Below are 11 crystals of three elements with their minimum direct gap and elastic constant C44. All values were calculated in SIESTA 5.4.2 at the revPBE+D3(BJ) level.

```
crystal	structure	minimum direct gap (eV)	C44 (GPa)
Rb2ICl	P4/mmm	3.9	5.68
Mg3Se2S	I-4m2	3.0	20.33
Al2CdS4	spinel	2.7	55.01
ZnAl2S4	spinel	2.6	67.89
Al3AsP2	P3m1	2.5	39.99
Zn3Se2S	I-4m2	1.8	35.47
Ga2SeS	P-3m1	1.2	12.64
Cd3Se2S	I-4m2	1.0	17.08
ZnSiN2	P3m1	0.9	59.97
ZnSiN2	R3m	0.8	74.00
In2SeS	P-3m1	0.6	14.11
```

Between the elastic constant C44 and the minimum direct gap there is no clear connection in this set. Taking only the 4 crystals that contain zinc gives a mean elastic constant C44 of 59.33 GPa. All other entries give 23.55 GPa. The highest elastic constant C44 in the table is that of ZnSiN2 (R3m) (74.00 GPa), the lowest that of Rb2ICl (5.68 GPa).